Mean nearest-neighbour distance, effective electron mass and net spin moment per atom of crystals that contain oxygen

The following table contains mean nearest-neighbour distance, effective electron mass and net spin moment per atom for 7 crystals that contain oxygen. The values were calculated with VASP 6.6.1 at the r2SCAN level. The mean atomic mass is not a result of the calculations but follows directly from the formula.

| crystal | mean nearest-neighbour distance (Å) | electron mass (mₑ) | net moment per atom (μB) | mean atomic mass (u) |
|---|---|---|---|---|
| MgMnO2 (C2/m) | 2.1267 | 0.38 | 0.00 | 27.8 |
| CuPb2TeO6 (I4/m) | 2.0863 | 1.62 | 0.10 | 70.2 |
| Ca2YRuO6 (C2/m) | 2.0598 | 0.95 | 0.30 | 36.6 |
| TiFePbBiO6 (Imm2) | 1.9805 | 1.53 | 0.50 | 61.6 |
| Fe2Se3O9 (P6_3/m) | 1.7370 | 1.87 | 0.71 | 35.2 |
| MnSeO4 (Cmcm) | 1.7274 | 0.48 | 0.83 | 33.0 |
| Cr4CdCoO8 (F-43m) | 2.0003 | 1.81 | 1.07 | 36.2 |

Crystals with a larger mean nearest-neighbour distance tend to have a smaller net spin moment per atom. This tendency is not followed by Cr4CdCoO8 and Fe2Se3O9. Although Cr4CdCoO8 has the larger mean nearest-neighbour distance (2.0003 Å against 1.7370 Å), its net spin moment per atom is larger (1.07 μB against 0.71 μB). Among the crystals listed, Cr4CdCoO8 has the largest net spin moment per atom, at 1.07 μB, and MgMnO2 the smallest, at 0.00 μB.